**A table of mean nearest-neighbour distance and density for crystals that contain tin**

Using PBE in the unnamed code, we calculated the mean nearest-neighbour distance and density of 12 crystals that contain tin, and the results are listed below. The mean atomic mass is not a calculated result. It follows directly from the formula. Volumes from PBE tend to be a little larger than measured ones, which makes the densities slightly low.

```
crystal              mean nearest-neighbour distance (Å)  mean atomic mass (u)  density (g/cm³)
Mg2SnO4 (Pbam)                                     2.052                 33.05            4.768
GeSnO4 (P-42_1m)                                   1.945                 42.56            6.349
MgSnO2 (Imma)                                      2.065                 43.75            4.024
GeSnF4 (C222_1)                                    2.007                 44.56            3.835
ZnCuSn2O6 (R3)                                     2.061                 46.23            6.496
KSn2Cl5 (I4/mcm)                                   2.765                 56.72            3.176
Si2GeSn (P-4m2)                                    2.499                 61.88            4.130
Ni7Si2Sn2 (P3m1)                                   2.362                 64.04            7.919
Sn4As3 (R-3m)                                      2.833                 99.94            6.351
Zr4NiPd3Sn4 (P-43m)                                2.707                101.47            7.956
CuPd5Sn6 (P-3m1)                                   2.740                108.99            8.842
AgAuPdSn (R-3m)                                    2.864                132.49           11.936
```

A higher density mostly comes with a higher mean atomic mass in this table, though not in every case. Exceptions exist. Take Mg2SnO4: its density, 4.768 g/cm³, is higher than that of KSn2Cl5, 3.176 g/cm³. Yet its mean atomic mass, 33.05 u, is lower than that of KSn2Cl5, 56.72 u. Why is KSn2Cl5 less dense than Mg2SnO4 when its atoms are heavier? Its volume per atom is 29.7 Å³, while that of Mg2SnO4 is 11.5 Å³. With density equal to mean atomic mass over volume per atom, the larger volume outweighs the extra mass. Another pair that does not follow the trend is GeSnO4 and GeSnF4. The higher density belongs to GeSnO4, 6.349 g/cm³ against 3.835 g/cm³, but GeSnO4 has the lower mean atomic mass, 42.56 u against 44.56 u. Comparing GeSnF4 and GeSnO4, GeSnF4 has heavier atoms but still ends up less dense. The roomier packing of GeSnF4 (19.3 Å³ per atom, versus 11.1 Å³) is what does it, since density is mean atomic mass divided by volume per atom. Of all entries, AgAuPdSn has the highest density at 11.936 g/cm³, and KSn2Cl5 has the lowest density at 3.176 g/cm³. The density of GeSnO4 is 6.349 g/cm³, almost the same as the 6.351 g/cm³ of Sn4As3. Their mean atomic mass values are clearly apart, though, at 42.56 u and 99.94 u. Of the crystals listed, 3 contain palladium. Their mean density is 9.578 g/cm³, while the others have a mean of 5.228 g/cm³.